The following table gathers 9 elemental crystals. For each of them, the volume per atom and density were obtained by calculation with PBE in the unnamed plane-wave code.

```
crystal      volume per atom (Å³)  density (g/cm³)
B (I4/mcm)                   11.9              1.5
Cr (Cmmm)                    12.3              7.0
Si (bcc)                     14.6              3.2
Ir (C2/m)                    15.1             21.1
Mo (fcc)                     16.0              9.9
Ag (Cmmm)                    19.6              9.1
P (R-3)                      19.8              2.6
Sb (P2_1/m)                  30.1              6.7
Ba (hcp)                     61.2              3.7
```

- If one sorts the table by volume per atom, the density shows no clear pattern along the list.
- It is useful to keep in mind that the density equals the mean atomic mass divided by the volume per atom. Taking the mass in u and the volume in Å³, one multiplies by 1.6605 to express the density in g/cm³.
- The density spans a range from 1.5 g/cm³ for B up to 21.1 g/cm³ for Ir.